Computed values for crystals that contain boron: mean nearest-neighbour distance and density

With WC in Quantum ESPRESSO, the mean nearest-neighbour distance and density were calculated for 19 crystals that contain boron. The results are listed in the table. Unlike the other columns, the mean atomic mass is taken from the formula. No calculation is needed for it.

```
crystal           mean nearest-neighbour distance (Å)  density (g/cm³)  mean atomic mass (u)
HfRh3B (Pm-3m)                                 2.2134            12.10                 99.61
LiBC (P6_3/mmc)                                1.8414             2.17                  9.92
Sc2BC2 (I4/mmm)                                1.7745             3.58                 24.95
GaBAsP (Pmm2)                                  2.1394             4.65                 46.61
B2SbN (R3m)                                    1.7745             5.51                 39.35
BAs (rock salt)                                2.2951             5.89                 42.87
BAs (NiAs type)                                2.3102             5.78                 42.87
NaLiB2C2 (P-3m1)                               1.9010             2.46                 12.60
RhB (NiAs type)                                2.1221             9.41                 56.86
FeCoB2 (P2_1/m)                                1.9668             7.40                 34.10
ZnIr2B2 (I4/mmm)                               2.2217            14.20                 94.29
Sc2Ge2B (I4/mmm)                               2.2347             4.50                 49.20
PtB (NiAs type)                                2.0786            15.71                102.95
B2PN (R3m)                                     1.6847             3.17                 16.65
ScBN2 (P3m1)                                   1.6885             3.47                 20.95
B2AsN (R3m)                                    1.7155             4.71                 27.64
ScFe3B2 (P6/mmm)                               2.1803             6.31                 39.02
B6P (R-3m)                                     1.7632             2.61                 13.69
ScNi3B2 (P6/mmm)                               2.1869             6.57                 40.44
```

Crystals with a higher density mostly have a higher mean atomic mass as well. This is a tendency, not a strict rule. Against this tendency, the mean atomic mass of FeCoB2 (34.10 u) is lower than that of Sc2Ge2B (49.20 u), although FeCoB2 has a higher density (7.40 g/cm³ against 4.50 g/cm³). Why is Sc2Ge2B less dense than FeCoB2 despite heavier atoms? The volume per atom is 18.16 Å³ for Sc2Ge2B and 7.65 Å³ for FeCoB2. Density equals the mean atomic mass divided by this volume, so the larger volume of Sc2Ge2B explains the result. A mean density of 2.74 g/cm³ is obtained for the 3 crystals that contain carbon. The remaining crystals give 7.00 g/cm³. For B2PN 3.17 g/cm³, B2AsN 4.71 g/cm³, B2SbN 5.51 g/cm³, a single element moves down its group. Each step raises the density.